Using GPAW 26.7.0 with local orbitals with LDA, we calculated the electron affinity, minimum direct gap and ionisation energy of 6 sheets that contain tellurium. The results are tabulated here. Before the present calculations, each structure was relaxed with PBE+D3(BJ).

```json
[
  {"crystal": "BiSbTe3", "form": "single layer", "electron affinity (eV)": 4.32, "minimum direct gap (eV)": 1.038, "ionisation energy (eV)": 5.129},
  {"crystal": "GaTe", "form": "parallel, Te over Te", "electron affinity (eV)": 3.95, "minimum direct gap (eV)": 1.357, "ionisation energy (eV)": 4.984},
  {"crystal": "BiSbTeSe2", "form": "single layer", "electron affinity (eV)": 4.78, "minimum direct gap (eV)": 1.181, "ionisation energy (eV)": 5.615},
  {"crystal": "MoTeSe", "form": "2 layers", "electron affinity (eV)": 4.68, "minimum direct gap (eV)": 1.275, "ionisation energy (eV)": 5.671},
  {"crystal": "Bi2Te3", "form": "2 layers", "electron affinity (eV)": 4.46, "minimum direct gap (eV)": 0.588, "ionisation energy (eV)": 5.017},
  {"crystal": "MoTeS", "form": "2 layers", "electron affinity (eV)": 4.28, "minimum direct gap (eV)": 1.088, "ionisation energy (eV)": 5.168}
]
```

Crystals with a higher ionisation energy tend to have a larger electron affinity as well. Compared with Bi2Te3, MoTeS has a higher ionisation energy (5.168 eV versus 5.017 eV) and yet a smaller electron affinity (4.28 eV versus 4.46 eV).